Below are work function and density of states near the Fermi level of 13 films with (111) faces. We calculated them with GPAW at the PBEsol level. We did not relax the structures again here. They had already been relaxed with PBE.

| crystal | crystal structure | film | work function (eV) | DOS within 0.2 eV of the Fermi level (states/eV per atom) |
|---|---|---|---|---|
| Pd(111) | fcc | 13.7 Å | 5.39 | 2.34 |
| LuH2(111) | – | 14 Å, H at the surface | 3.13 | 0.16 |
| Ag(111) | fcc | 12.0 Å | 4.62 | 0.29 |
| LaIn3(111) | Cu3Au type | 11.1 Å | 3.65 | 0.55 |
| CeSn3(111) | – | 8 Å, Ce at the surface | 3.95 | 2.00 |
| Au(111) | – | 12 Å, Au at the surface | 5.31 | 0.31 |
| La2CeSn9(111) | – | 8 Å, La at the surface | 3.85 | 1.01 |
| TiH2(111) | fluorite | 15.3 Å | 4.25 | 0.69 |
| MgCd3(111) | – | 10 Å, Cd at the surface | 4.05 | 0.44 |
| NiSi2(111) | fluorite | 9.4 Å | 4.60 | 0.36 |
| TeS3(111) | Im-3m | 6.4 Å | 5.31 | 0.83 |
| Cu3Pt(111) | Cu3Au type | 8.6 Å | 5.01 | 0.36 |
| Ni3Sb2As4(111) | – | 10 Å, Sb at the surface | 4.49 | 0.65 |

We see no clear pattern between density of states near the Fermi level and work function in this set. Of all entries, Pd(111) has the highest density of states near the Fermi level, 2.34 states/eV per atom. LuH2(111) has the lowest one, 0.16 states/eV per atom.